Crystals that contain niobium: mean nearest-neighbour distance and density

Below are the calculated mean nearest-neighbour distance and density of 14 crystals that contain niobium. The calculations used PET-MAD-S 1.6+D3(BJ) as implemented in UPET 0.3.1. The calculations describe the crystals as given, but they cannot show whether each one can be made, and some have so far existed only on paper.

\begin{tabular}{lrr}
\hline
crystal & mean nearest-neighbour distance (Å) & density (g/cm³) \\
\hline
K2TaNbS6 (Fm-3m) & 2.61 & 4.01 \\
Rb2TaNbS6 (Fm-3m) & 2.62 & 4.62 \\
Cs2TaNbO6 (Pmm2) & 2.10 & 5.94 \\
TaNb3Bi4 (Pmm2) & 2.85 & 11.91 \\
Cs2TaNbS6 (Fm-3m) & 2.64 & 5.19 \\
Na2TaNbS6 (Fm-3m) & 2.60 & 3.83 \\
Li6NbAsO8 (P2) & 1.91 & 4.05 \\
K2TaNbO6 (P4mm) & 2.10 & 5.83 \\
TaNbP2 (Cm) & 2.52 & 8.96 \\
Ba2LaNbO6 (C2/m) & 2.17 & 6.25 \\
K2TaNbO6 (Fm-3m) & 2.16 & 5.87 \\
NbNO (I4\_1md) & 1.94 & 5.26 \\
NbBr4 (C2/m) & 2.53 & 4.74 \\
K2TaNbO6 (Pm) & 2.08 & 5.82 \\
\hline
\end{tabular}

Among these crystals, TaNb3Bi4 has the highest density, 11.91 g/cm³, and Na2TaNbS6 has the lowest, 3.83 g/cm³. The mean nearest-neighbour distance and the density vary largely independently of one another across the table. Among the 4 crystals that contain sulfur, the density averages 4.41 g/cm³. For the remaining crystals, the average is 6.46 g/cm³.